Densities of states near the Fermi level across crystals of three elements

This screening covered 12 crystals of three elements. Their densities of states near the Fermi level were computed with WC in GPAW and are collected in the table. All calculations start from structures previously relaxed with r2SCAN. Unlike the other columns, the mean atomic mass comes from the formula alone, not from the calculations.

| crystal | structure | mean atomic mass (u) | DOS within 0.2 eV of the Fermi level (states/eV per atom) |
|---|---|---|---|
| CuBiTe2 | R-3m | 132 | 0.324 |
| In2Cu3Bi | Amm2 | 105 | 0.349 |
| GaWP | C2 | 95 | 0.288 |
| Pd4SiGe3 | Pm | 84 | 0.257 |
| VW2Si3 | Cm | 84 | 0.523 |
| V4GeSn3 | Cm | 79 | 0.926 |
| NiIrSi2 | Pmn2_1 | 77 | 0.176 |
| CoNiGe4 | R-3m | 68 | 0.335 |
| AlCuAg | Imma | 66 | 0.217 |
| TaNiSi4 | R-3m | 59 | 0.448 |
| RbCu4S3 | P4/mmm | 54 | 0.480 |
| TiNb4N5 | C2/m | 49 | 0.429 |

The density of states near the Fermi level and the mean atomic mass appear to vary independently here. Of all the crystals in the table, V4GeSn3 has the highest density of states near the Fermi level (0.926 states/eV per atom) and NiIrSi2 has the lowest density of states near the Fermi level (0.176 states/eV per atom).